Computed band gaps for crystals that contain lutetium

Below are band gaps of 8 crystals that contain lutetium. The values come from PBE calculations run in Quantum ESPRESSO. The crystal structures used here had been relaxed with PBEsol. Mean atomic mass is not a calculated result. It follows from the formula.

| crystal | structure | mean atomic mass (u) | band gap (eV) |
|---|---|---|---|
| LuYO3 | P2_1/m | 62.37 | 4.380 |
| BaLu2Zr | P-6m2 | 144.62 | 0.000 |
| Lu8Te3SO8 | P4/mmm | 97.13 | 0.635 |
| KLuSn2O6 | P4/mmm | 54.75 | 1.488 |
| LuNbSi2O8 | I-4m2 | 37.67 | 2.885 |
| LuRe6Sn6 | P6/mmm | 154.19 | 0.000 |
| LuTiN2 | P4/mmm | 62.71 | 0.000 |
| LuAlO3 | P2_1/m | 49.99 | 3.898 |

- LuYO3 and LuTiN2 have nearly the same mean atomic mass (62.37 u, 62.71 u) but clearly different band gap (4.380 eV, 0.000 eV).
- Mean atomic mass and band gap tend to move in opposite directions: where mean atomic mass is higher, band gap is usually smaller.
- The tendency does not hold for LuYO3 and LuNbSi2O8. Despite a higher mean atomic mass (62.37 u against 37.67 u), LuYO3 has a larger band gap, 4.380 eV against 2.885 eV.
- Averaged over the 5 crystals that contain oxygen, band gap is 2.657 eV. Over the remaining crystals it is 0.000 eV.